### Screening of crystals that contain ruthenium by net spin moments per atom

This table brings together the net spin moments per atom of 9 crystals that contain ruthenium. The numbers come from calculations with r2SCAN in VASP 6.6.1. Structural relaxation was done in a separate step with PBEsol, ahead of these calculations. The column with the mean atomic mass needs no calculation, since it follows from the chemical formula.

```
crystal                    mean atomic mass (u)  net moment per atom (μB)
La2AlRuO6 (P4/mmm)                           50                      0.10
Hf2TiRuO8 (P2)                               53                      0.17
YRu3Sn2 (P6/mmm)                            105                      0.25
Mn3RuS8 (R-3)                                44                      0.25
Mn3RuSe8 (R-3)                               75                      0.26
BaRuO3 (cubic perovskite)                    57                      0.46
FeRu5Sn6 (C2/m)                             106                      0.46
Mn3RuTe8 (R-3)                              107                      0.73
Co3Ru4 (R-3m)                                83                      1.01
```

As a rule, though not without exceptions, a crystal with a higher mean atomic mass in this table also has a larger net spin moment per atom. Not every crystal fits, though. YRu3Sn2 has a mean atomic mass of 105 u against 57 u for BaRuO3, but its net spin moment per atom, at 0.25 μB, is smaller than the 0.46 μB of BaRuO3. FeRu5Sn6 does not follow the tendency either. Its mean atomic mass of 106 u is higher than the 83 u of Co3Ru4, while its net spin moment per atom of 0.46 μB is smaller than that of Co3Ru4, which is 1.01 μB. Co3Ru4 stands out with the largest net spin moment per atom in the table (1.01 μB), and La2AlRuO6 has the smallest net spin moment per atom (0.10 μB).